Crystals of three elements and their calculated mean nearest-neighbour distance and minimum direct gap

The table below gives the mean nearest-neighbour distance and minimum direct gap of 12 crystals of three elements. I calculated all values with revPBE in SIESTA 5.4.2.

<table>
<tr><th>crystal</th><th>mean nearest-neighbour distance (Å)</th><th>minimum direct gap (eV)</th></tr>
<tr><td>Cd2TeSe (P3m1)</td><td>2.777</td><td>0.3</td></tr>
<tr><td>NaMgAs (P4/nmm)</td><td>2.842</td><td>0.9</td></tr>
<tr><td>K4ZnP2 (R-3m)</td><td>2.879</td><td>1.1</td></tr>
<tr><td>NaNbS2 (P6_3/mmc)</td><td>2.610</td><td>1.3</td></tr>
<tr><td>BaTiO3 (cubic perovskite)</td><td>2.194</td><td>1.9</td></tr>
<tr><td>ZrP2S6 (Fdd2)</td><td>2.114</td><td>2.1</td></tr>
<tr><td>KNbO3 (cubic perovskite)</td><td>2.195</td><td>2.1</td></tr>
<tr><td>PbZrO3 (cubic perovskite)</td><td>2.282</td><td>2.5</td></tr>
<tr><td>CuScO2 (P6_3/mmc)</td><td>1.941</td><td>2.5</td></tr>
<tr><td>BaSrO2 (P4/mmm)</td><td>2.731</td><td>2.5</td></tr>
<tr><td>Mg2ZnO3 (Immm)</td><td>2.148</td><td>3.2</td></tr>
<tr><td>CdSnF6 (R-3)</td><td>2.070</td><td>3.6</td></tr>
</table>

- K4ZnP2 has the largest mean nearest-neighbour distance in the table, at 2.879 Å, while CuScO2 has the smallest, at 1.941 Å.
- As a tendency, the mean nearest-neighbour distance and the minimum direct gap run in opposite directions: the crystals whose mean nearest-neighbour distance is larger mostly have a minimum direct gap that is smaller.
- BaSrO2 does not fit this tendency: its mean nearest-neighbour distance is larger than that of BaTiO3 (2.731 Å against 2.194 Å), yet its minimum direct gap is larger (2.5 eV against 1.9 eV).